### Crystals that contain nickel: Debye temperature, Young's modulus, bulk modulus and mean nearest-neighbour distance

For 11 crystals that contain nickel, the Debye temperature, Young's modulus, bulk modulus and mean nearest-neighbour distance were calculated at the SevenNet-l3i5 level using SevenNet 0.13.0. The results are collected in the following table.

| crystal | structure | elastic Debye temperature (K) | Young's modulus (GPa) | bulk modulus (GPa) | mean nearest-neighbour distance (Å) |
|---|---|---|---|---|---|
| CoNiIrMo | Pmmm | 378.64 | 247.79 | 264.3 | 2.588 |
| FeNi3 | Cu3Au type | 468.77 | 224.31 | 196.5 | 2.502 |
| Fe3CoNi8 | Pmmm | 464.57 | 220.96 | 196.5 | 2.480 |
| FeNiPt2 | Pmmm | 311.46 | 201.67 | 182.5 | 2.646 |
| CoNiPd2 | Cm | 338.23 | 159.67 | 182.3 | 2.542 |
| Al6CoNi3Ru2 | Cmmm | 421.81 | 154.10 | 192.8 | 2.515 |
| TiNi2IrSi4 | Pm | 368.05 | 135.76 | 152.9 | 2.419 |
| VNi2Pd3Si2Ge | Pm | 321.44 | 120.66 | 179.4 | 2.413 |
| NiCu5Sn2 | Pmm2 | 238.39 | 73.67 | 116.9 | 2.618 |
| CoNiIrSi6 | Imm2 | 268.47 | 66.11 | 153.9 | 2.344 |
| NiCu2AuSn4 | P3m1 | 184.52 | 55.00 | 82.4 | 2.615 |

Crystals with a higher bulk modulus tend to have a higher Debye temperature as well. The trend does not hold for every pair. FeNiPt2 has the higher bulk modulus (182.5 GPa against 152.9 GPa), yet its Debye temperature is lower than that of TiNi2IrSi4 (311.46 K against 368.05 K). At one end of the Debye temperature range stands FeNi3 with 468.77 K. At the other end stands NiCu2AuSn4 with 184.52 K.